Each row is one of 15 films that contain oxygen. The columns give the mean nearest-neighbour distance and surface energy. These are calculated values, obtained with SevenNet-l3i5 in SevenNet.

| crystal | crystal structure | film | mean nearest-neighbour distance (Å) | surface energy (J/m²) |
|---|---|---|---|---|
| LaBO3(010) | Pnma | 5.1 Å | 1.561 | 1.080 |
| ZnCdO2(100) | Pmn2_1 | 6.8 Å | 1.992 | 0.682 |
| La2O3(0001) | P-3m1 | 6.0 Å | 2.431 | 0.627 |
| Li2O(110) | antifluorite | 11.5 Å | 1.980 | 0.899 |
| HfSnO4(010) | Pnc2 | 9.8 Å | 2.024 | 1.705 |
| LuTaO4(010) | C2/c | 5.4 Å | 1.921 | 1.266 |
| TiSiO4(100) | Cmmm | 6.2 Å | 1.768 | 0.410 |
| SiGeN2O(100) | P2_1 | 9.5 Å | 1.690 | 1.666 |
| TaNO(100) | P2_1/c | 14.7 Å | 2.015 | 1.236 |
| ScAlO3(11-20) | R3c | 10.2 Å | 1.906 | 1.437 |
| ZnSO4(100) | I-4 | 5.0 Å | 1.554 | 0.331 |
| Pb3O4(100) | Pbam | 10.2 Å | 2.252 | 0.233 |
| HfO2(001) | P2_1/c | 7.9 Å | 1.994 | 1.223 |
| MgZn3O4(11-20) | R3m | 8.1 Å | 1.943 | 0.991 |
| Al2O3(10-11) | R-3c | 9.9 Å | 1.809 | 2.016 |

The mean nearest-neighbour distance does not follow the surface energy in any clear way in these data. Among these crystals, the surface energy of Al2O3(10-11) is highest, at 2.016 J/m². The surface energy of Pb3O4(100) is lowest, at 0.233 J/m².